Crystals with the Heusler structure compared by longitudinal speed of sound, elastic constant C11, elastic constant C44 and Poisson's ratio

For 14 crystals with the Heusler structure, the longitudinal speed of sound, elastic constant C11, elastic constant C44 and Poisson's ratio shown below come from calculations with PBE, run in GPAW 26.7.0.

```
crystal  longitudinal speed of sound (km/s)  C11 (GPa)  C44 (GPa)  Poisson's ratio
TaAlFe2                               6.315        404        142            0.239
VAlFe2                                7.735        403        138            0.239
NbAlFe2                               7.188        383        129            0.248
Al2CoRu                               6.955        318        122            0.257
TaWMo2                                5.376        450        100            0.305
Ru2SiAs                               6.114        332        100            0.317
CuRh2Sn                               4.935        221         96            0.340
LiRu2W                                5.361        339         89            0.325
TiTaRu2                               5.327        309         87            0.358
LiCrRu2                               5.936        298         80            0.341
LiTaRu2                               4.976        284         66            0.340
ZrCu2Ag                               4.473        143         64            0.367
LiMg2Ag                               4.694         62         43            0.262
Li2InPb                               2.821         43         23            0.310
```

Where the elastic constant C44 is higher, the elastic constant C11 is mostly higher too. The tendency has exceptions, among them NbAlFe2 and TaWMo2. Although the elastic constant C44 of NbAlFe2 is higher, at 129 GPa against 100 GPa, its elastic constant C11 is lower: 383 GPa against 450 GPa. The 3 crystals that contain iron have a mean elastic constant C11 of 397 GPa, the others one of 254 GPa. In the series VAlFe2 403 GPa, NbAlFe2 383 GPa, TaAlFe2 404 GPa, only one element changes, moving down its group, yet the elastic constant C11 neither rises nor falls all the way.